### Calculated Poisson's ratio, longitudinal speed of sound and band gap of crystals that contain nitrogen

The following 8 crystals that contain nitrogen were calculated with r2SCAN+rVV10, using VASP. For each crystal the table shows the Poisson's ratio, longitudinal speed of sound and band gap.

| crystal | Poisson's ratio | longitudinal speed of sound (km/s) | band gap (eV) |
|---|---|---|---|
| TiMoN2 (Imm2) | 0.20 | 9.63 | 0.0 |
| ScGaN2 (R-3m) | 0.28 | 8.20 | 1.8 |
| YN (rock salt) | 0.20 | 7.70 | 0.6 |
| YN (NiAs type) | 0.25 | 7.07 | 0.7 |
| YAlIn2N4 (P2/m) | 0.25 | 6.81 | 0.8 |
| GaIn3N4 (P-43m) | 0.33 | 6.00 | 0.3 |
| In4AsN3 (P-43m) | 0.34 | 4.97 | 0.0 |
| In4AsPN2 (P-42m) | 0.33 | 4.82 | 0.0 |

The Poisson's ratio and the longitudinal speed of sound tend to move in opposite directions here: a higher Poisson's ratio usually comes with a lower longitudinal speed of sound. Compare ScGaN2 with YN (NiAs type). Although ScGaN2 has the higher Poisson's ratio (0.28 versus 0.25), its longitudinal speed of sound of 8.20 km/s is higher than the 7.07 km/s of YN (NiAs type). If we separate out the 4 crystals that contain indium, their mean Poisson's ratio comes to 0.31, against 0.23 for the rest.